A table of density of states near the Fermi level and work function for films with (10-11) faces

This table collects calculated density of states near the Fermi level and work function for 11 films with (10-11) faces, obtained with r2SCAN in VASP. All structures used here had first been relaxed with PBEsol.

```
crystal,crystal structure,film,DOS within 0.2 eV of the Fermi level (states/eV per atom),work function (eV)
Hf5Ti2B14(10-11),–,"15 Å, Ti at the surface",0.185,4.68
ZrB2(10-11),–,"13 Å, Zr at the surface",0.202,4.10
GeSb2Te4(10-11),R-3m,11.0 Å,0.231,4.36
AlCu4(10-11),R-3m,4.5 Å,0.310,4.37
Sn4As3(10-11),R-3m,10.6 Å,0.369,4.56
CaSi2(10-11),R-3m,12.9 Å,0.387,4.00
Ca2P(10-11),R-3m,7.1 Å,0.389,2.71
HfCu2P2(10-11),P-3m1,8.6 Å,0.406,5.35
Ti3O2(10-11),R-3c,8.4 Å,0.573,2.83
FeNi(10-11),R-3m,8.5 Å,0.803,4.62
PdIr(10-11),R-3m,7.1 Å,1.269,5.06
```

The work function ranges from 2.71 eV for Ca2P(10-11) to 5.35 eV for HfCu2P2(10-11). No clear connection between the density of states near the Fermi level and the work function can be seen in this table.